We calculated the maximum atomic spin moment and band gap of 6 crystals of three elements with HSE06, using the unnamed code. The results are given in the table. All structures were first relaxed with r2SCAN. Mean atomic masses are taken from the formulas, not from the calculations.

```
crystal   structure  max. spin moment of an atom (μB)  mean atomic mass (u)  band gap (eV)
Al2CoO4      spinel                              2.51                 25.27           4.83
ZrNiO3          R-3                              1.75                 39.58           4.68
Ga2CoO4      spinel                              2.53                 37.48           3.32
ZrCoF6        Fm-3m                              2.68                 33.02           0.00
FeNiPt2      P4/mmm                              3.74                126.17           0.00
FeCo8Ni3      P-31m                              3.16                 58.62           0.00
```

- Where the maximum atomic spin moment is larger, the band gap is usually smaller.
- An exception is Al2CoO4. Its maximum atomic spin moment is larger than that of ZrNiO3 (2.51 μB against 1.75 μB), but its band gap is larger: 4.83 eV against 4.68 eV.
- Crystals that contain oxygen (3 of them) have a mean band gap of 4.28 eV, compared with 0.00 eV for the others.